Crystals of space group P2/m that contain oxygen: band gaps

For 13 crystals of space group P2/m that contain oxygen, the band gaps were calculated with LDA in GPAW 26.7.0 and are given in the table. Before these calculations, each structure was relaxed with PBEsol. No calculation lies behind the mean atomic mass. The formula fixes it.

```
crystal    band gap (eV)  mean atomic mass (u)
Hf2TiGeO8           2.09                    50
ZrSiGe2O8           1.51                    33
ZrSi2GeO8           1.38                    29
ZrSi3O8             1.24                    25
Cu2AuSbO4           0.00                    64
HfW3O8              0.00                    72
Si3SnO8             2.98                    28
HfGe3O8             1.43                    44
HfSn3O8             1.53                    55
Nb2O5               1.64                    38
ZrGe3O8             1.28                    36
ZrHf2GeO8           2.48                    54
TiGe3O8             1.24                    33
```

In the series TiGe3O8 1.24 eV, ZrGe3O8 1.28 eV, HfGe3O8 1.43 eV, the band gap increases at every step down the group. Sorting by mean atomic mass gives no recognisable order in band gap.

Measured band gaps are usually larger than those calculated with LDA.